For 6 films that contain selenium, the table gives electron affinity, minimum direct gap and ionisation energy. The values come from PBEsol+D3(BJ) calculations run in VASP 6.6.1. The calculations start from structures already relaxed with PBEsol.

```
crystal            crystal structure    film  electron affinity (eV)  minimum direct gap (eV)  ionisation energy (eV)
BaSeS3(001)                   P2_1/m  13.6 Å                    3.91                      1.0                     4.9
CdSe(10-10)                 wurtzite   7.4 Å                    4.37                      1.3                     5.7
Sb4Te3Se3(010)                  C2/m   4.1 Å                    3.75                      1.3                     5.1
K4TeSe(11-20)                   R-3m   8.3 Å                    2.07                      1.7                     3.8
Na2Li2TeSe(11-20)                R3m   7.1 Å                    2.42                      2.2                     4.6
MgZnSe2(11-20)                   R3m   6.1 Å                    3.55                      2.3                     5.8
```

Of all entries, MgZnSe2(11-20) has the largest minimum direct gap (2.3 eV) and BaSeS3(001) the smallest (1.0 eV). On the whole, minimum direct gap runs against electron affinity: where the electron affinity is larger, the minimum direct gap tends to be smaller. The trend does not hold for MgZnSe2(11-20) and K4TeSe(11-20). Although the electron affinity of MgZnSe2(11-20) is larger (3.55 eV versus 2.07 eV), its minimum direct gap is larger (2.3 eV versus 1.7 eV).